Shear modulus, elastic constant C12 and elastic constant C44, calculated with PBEsol in CP2K, for 11 crystals of two elements. Values are below.

```
crystal	structure	shear modulus (GPa)	C12 (GPa)	C44 (GPa)
HfN	NiAs type	180.99	150.6	142
Ge3N4	P6_3/m	78.25	141.3	66
LaN	rock salt	72.68	81.3	73
MoSi2	P6_222	160.93	77.5	149
AgSn2	fluorite	5.67	50.9	2
SiGe	P3m1	50.27	48.4	41
Si5Sn	P3m1	45.49	48.2	43
TiP	rock salt	91.49	39.8	61
CdTe2	Pa-3	14.63	38.9	18
ScAl2	cubic Laves	73.60	37.7	70
Si3Ge	P-4m2	58.22	28.1	70
```

Sorting by elastic constant C44 roughly sorts by shear modulus too. A higher elastic constant C44 mostly goes with a higher shear modulus. LaN and TiP go against this. Elastic constant C44: 73 GPa for LaN, 61 GPa for TiP. Shear modulus: 72.68 GPa for LaN, 91.49 GPa for TiP. So LaN has the higher elastic constant C44 but the lower shear modulus. Mean shear modulus for the 3 crystals that contain nitrogen: 110.64 GPa. For the rest: 62.54 GPa.